The table contains 11 crystals of three elements. For each crystal it shows the mean nearest-neighbour distance and formation energy, calculated with PBE in CP2K.

<table>
<tr><th>crystal</th><th>structure</th><th>mean nearest-neighbour distance (Å)</th><th>formation energy (eV/atom)</th></tr>
<tr><td>La2CuS4</td><td>I4/mmm</td><td>2.57</td><td>−1.57</td></tr>
<tr><td>Pt2SiGe</td><td>Pmn2_1</td><td>2.48</td><td>−0.54</td></tr>
<tr><td>La2PdO4</td><td>Cmce</td><td>2.25</td><td>−2.42</td></tr>
<tr><td>ZrTi4N5</td><td>Immm</td><td>2.13</td><td>−1.75</td></tr>
<tr><td>HfHgO3</td><td>R-3c</td><td>2.13</td><td>−2.20</td></tr>
<tr><td>Ge5Se3S2</td><td>C2/m</td><td>2.76</td><td>−0.24</td></tr>
<tr><td>Ti7C2N5</td><td>C2/m</td><td>2.11</td><td>−1.58</td></tr>
<tr><td>TaAlO4</td><td>I-4m2</td><td>1.95</td><td>−2.96</td></tr>
<tr><td>TaNbBi2</td><td>Cm</td><td>2.90</td><td>0.47</td></tr>
<tr><td>CsInCl3</td><td>P6_3/mmc</td><td>3.00</td><td>−1.35</td></tr>
<tr><td>ZrTiO4</td><td>P2_1</td><td>1.99</td><td>−3.18</td></tr>
</table>

The table shows a tendency for the mean nearest-neighbour distance to increase with the formation energy. Some crystals do not fit this tendency. Ti7C2N5 and La2PdO4 do not follow this tendency. Ti7C2N5 has the higher formation energy (−1.58 eV/atom against −2.42 eV/atom), but its mean nearest-neighbour distance is smaller (2.11 Å against 2.25 Å). The 4 crystals that contain oxygen have a mean formation energy of −2.69 eV/atom. The mean for the other crystals is −0.94 eV/atom.